Listed: minimum direct gaps of 9 crystals of space group Pmm2, computed with RPBE in GPAW 26.7.0. The crystal structures had been relaxed with a different method, PBE, before these calculations. The mean atomic mass column is fixed by composition and is not a result of the calculations.

```
crystal,minimum direct gap (eV),mean atomic mass (u)
Ge8Te3Se3S2,0.5,79.05
Mg3Zn2Cd3O8,1.0,41.81
TaAlPb2O6,1.6,71.83
KSn2BiO6,1.9,58.15
Ti2SnPb3O9,1.9,65.34
HfTiGe2O6,2.1,46.76
Hf3SnO8,2.8,65.18
KHf2BiO6,3.3,70.11
ZrHf3O8,4.5,62.89
```

The minimum direct gap and the mean atomic mass appear unrelated here. A mean minimum direct gap of 3.2 eV is found for the 4 crystals that contain hafnium, against 1.4 eV for the rest. The minimum direct gap ranges from 0.5 eV for Ge8Te3Se3S2 to 4.5 eV for ZrHf3O8.